The table below lists the substitution energy and gap between filled and empty levels of 11 point defects in crystals that contain oxygen, calculated with rVV10 in the unnamed plane-wave code.

| crystal | crystal structure | defect | substitution energy (eV) | gap between filled and empty levels (eV) |
|---|---|---|---|---|
| PbO | P6_3mc | Bi-doped, cell of 32 atoms | 0.869 | 0.00 |
| MnFeH4O4 | P2/m | Ga-doped, cell of 40 atoms | 0.326 | 0.00 |
| Bi2S2O | Cmme | Sb-doped, cell of 30 atoms | 2.209 | 0.00 |
| HgO | Pnma | Br-doped, cell of 32 atoms | 1.119 | 0.00 |
| GeSnO2 | P4/nmm | N-doped, cell of 32 atoms | 3.619 | 0.00 |
| AgNO2 | Imm2 | C-doped, cell of 32 atoms | -1.309 | 0.05 |
| MoO3 | P2_1/m | Bi-doped, cell of 32 atoms | 7.680 | 0.16 |
| CrO3 | Ama2 | F-doped, cell of 32 atoms | -0.058 | 0.16 |
| SrBi2O4 | C2/m | P-doped, cell of 28 atoms | 4.751 | 0.41 |
| CuSiO3 | Pmma | Ag-doped, cell of 40 atoms | 1.619 | 0.59 |
| NiO2 | CdI2 type | Pd-doped, cell of 54 atoms | 1.397 | 0.69 |

At the top of the range for substitution energy is Bi-doped MoO3, with 7.680 eV. At the bottom is C-doped AgNO2, with -1.309 eV. For this set of crystals, the gap between filled and empty levels neither rises nor falls consistently with the substitution energy.